For 11 crystals that contain aluminium, minimum direct gap, effective electron mass and effective hole mass were calculated with PBE using FLEUR MaX-R8.1. The results are listed below. Structural relaxation was done separately, with r2SCAN, before these runs. The mean atomic mass column is derived from the formula and was not calculated.

```
crystal             minimum direct gap (eV)  electron mass (mₑ)  hole mass (mₑ)  mean atomic mass (u)
ScAl2GaN4 (P4/mmm)                     0.81               0.234           0.330                  28.1
YScAl2N4 (P4/mmm)                      0.44               0.303           0.287                  30.5
AlCdS2Cl (P2/m)                        1.56               0.248           0.862                  47.8
La2AlBiO6 (C2/m)                       3.01               1.189           2.022                  61.0
GaAlAs2 (P3m1)                         0.99               0.076           0.173                  61.6
AlAs (zinc blende)                     1.99               0.317           0.239                  51.0
AlIn2SbP2 (I-4m2)                      0.40               0.059           0.120                  73.4
La2LuAlO6 (C2/m)                       3.95               1.204           1.371                  57.6
AlB2PN2 (I-4m2)                        1.31               0.357           0.394                  17.9
AlP (zinc blende)                      3.25               0.325           0.352                  29.0
AlIn2As2P (I-4m2)                      0.63               0.051           0.116                  72.9
```

The table shows a tendency for effective hole mass to be larger where effective electron mass is larger. Compare AlAs and ScAl2GaN4: AlAs has the larger effective electron mass (0.317 mₑ, 0.234 mₑ), yet its effective hole mass of 0.239 mₑ is smaller than that of ScAl2GaN4, 0.330 mₑ. AlP and AlCdS2Cl also break the tendency. AlP has the larger effective electron mass of the two, 0.325 mₑ against 0.248 mₑ, but its effective hole mass of 0.352 mₑ is smaller than the 0.862 mₑ of AlCdS2Cl. La2AlBiO6 has the largest effective hole mass, 2.022 mₑ, and AlIn2As2P the smallest, 0.116 mₑ. Averaged over the 3 crystals that contain arsenic, effective hole mass is 0.176 mₑ. Over the other crystals it is 0.717 mₑ.